Calculated values of transverse speed of sound, longitudinal speed of sound and volume per atom for 11 crystals that contain oxygen are collected in the table. The calculations used SevenNet-l3i5+D3(BJ) in SevenNet 0.13.0.

\begin{tabular}{lrrrr}
\hline
crystal & structure & transverse speed of sound (km/s) & longitudinal speed of sound (km/s) & volume per atom (Å³) \\
\hline
BaSr3Sn4O8 & P1 & 2.022 & 3.67 & 17.89 \\
Si2GeSnO8 & P1 & 2.269 & 3.71 & 16.38 \\
NaBiO3 & R-3c & 2.386 & 4.76 & 13.57 \\
GePbO4 & Cmmm & 2.914 & 5.55 & 11.95 \\
LaAlCu2O4 & C2/m & 2.726 & 5.62 & 13.60 \\
ZnO & rock salt & 3.121 & 6.28 & 9.96 \\
Mg2HfTiO6 & R3 & 3.684 & 6.77 & 10.85 \\
Y2HfTiO7 & Imma & 3.855 & 7.03 & 12.41 \\
AlInO3 & Imma & 4.034 & 7.13 & 10.07 \\
YScO3 & Pnma & 3.945 & 7.38 & 12.32 \\
Al2PO5 & P-1 & 4.184 & 7.43 & 9.90 \\
\hline
\end{tabular}

With 17.89 Å³, BaSr3Sn4O8 has the largest volume per atom in the table, while Al2PO5 has the smallest, 9.90 Å³. The volume per atom and the transverse speed of sound tend to move in opposite directions: a crystal whose volume per atom is larger usually has a lower transverse speed of sound.

Compare YScO3 with ZnO: YScO3 has the larger volume per atom, 12.32 Å³ against 9.96 Å³, and still its transverse speed of sound (3.945 km/s) is higher than that of ZnO (3.121 km/s). For ZnO and AlInO3, similar values of volume per atom, 9.96 Å³ and 10.07 Å³, come with distinct values of transverse speed of sound, 3.121 km/s and 4.034 km/s.